### Minimum optical phonon frequency, minimum direct gap and volume per atom across a set of crystals that contain silicon

The table below collects the minimum optical phonon frequency, minimum direct gap and volume per atom of 17 crystals that contain silicon, all of them calculated with AM05 in VASP 6.6.1.

| crystal | structure | min. optical phonon at Γ (cm⁻¹) | minimum direct gap (eV) | volume per atom (Å³) |
|---|---|---|---|---|
| SiO2 | Pa-3 | 321 | 4.451 | 7.4 |
| SrSiO3 | cubic perovskite | 243 | 3.627 | 9.8 |
| HfSiO4 | Cmmm | 147 | 1.825 | 10.1 |
| Ca2SiO4 | I4/mmm | 191 | 5.120 | 10.6 |
| ZrSiO4 | I4_1/amd | 134 | 4.933 | 10.9 |
| Sr2SiO4 | I4/mmm | 144 | 4.636 | 12.0 |
| Ti2Pt2SiGe | P-4m2 | 113 | 0.877 | 16.9 |
| Si7Ge | Pmm2 | 104 | 0.590 | 20.4 |
| TiSiO4 | F-43m | 22 | 4.272 | 20.6 |
| Si2Ge | Imm2 | 99 | 0.986 | 21.0 |
| Si5Ge3 | Cmm2 | 87 | 0.344 | 21.1 |
| Si5Ge3 | Pmm2 | 80 | 0.458 | 21.1 |
| SiGe | P-6m2 | 70 | 0.495 | 21.3 |
| SiGe | P3m1 | 64 | 0.772 | 21.5 |
| SiGe2 | C2/m | 84 | 0.986 | 22.0 |
| SiGe3 | P3m1 | 45 | 0.227 | 22.3 |
| ZrSiO4 | F-43m | 53 | 5.199 | 23.4 |

The highest minimum optical phonon frequency in the table belongs to SiO2 and the lowest to TiSiO4, the two values being 321 cm⁻¹ and 22 cm⁻¹. Comparing the volume per atom with the minimum optical phonon frequency, one finds that a larger volume per atom goes with a lower minimum optical phonon frequency in most of the table. The tendency does not hold everywhere. Compared with TiSiO4, SiGe2 has the larger volume per atom (22.0 Å³ against 20.6 Å³) but a minimum optical phonon frequency that is higher, 84 cm⁻¹ against 22 cm⁻¹.